### Minimum direct gap and effective electron mass of crystals of three elements

The table lists the minimum direct gap and effective electron mass of 13 crystals of three elements, all calculated with PBE in CP2K.

```
crystal,structure,minimum direct gap (eV),electron mass (mₑ)
YTaO4,I4_1md,3.6,1.02
Ca2PbBr6,P-3m1,3.4,0.67
HfGeO3,Amm2,3.0,0.57
TaSbO5,Amm2,1.3,0.51
AgBO2,I-42d,1.7,0.47
Ba3HfO5,I4/mcm,2.6,0.41
NaLiS2,P6_3/mmc,0.9,0.38
LuAl3O6,R3,5.0,0.37
HfGeO4,Pmn2_1,1.7,0.35
InCu7O4,C2/m,0.6,0.20
Zn7Se2S5,R3m,1.3,0.14
Ge3Sn3N8,Imm2,0.3,0.09
Al2InSb3,P3m1,0.4,0.04
```

At 1.02 mₑ, the effective electron mass of YTaO4 is the largest in the table. At the other end stands Al2InSb3, whose effective electron mass of 0.04 mₑ is the smallest. On the whole, the minimum direct gap is larger where the effective electron mass is larger, although the rule is not strict. One exception is TaSbO5, which has a larger effective electron mass than LuAl3O6 (0.51 mₑ against 0.37 mₑ) but a smaller minimum direct gap (1.3 eV against 5.0 eV). The same departure appears when NaLiS2 is set against HfGeO4, since NaLiS2 has the larger effective electron mass of the two (0.38 mₑ versus 0.35 mₑ) while its minimum direct gap is smaller, at 0.9 eV as opposed to 1.7 eV.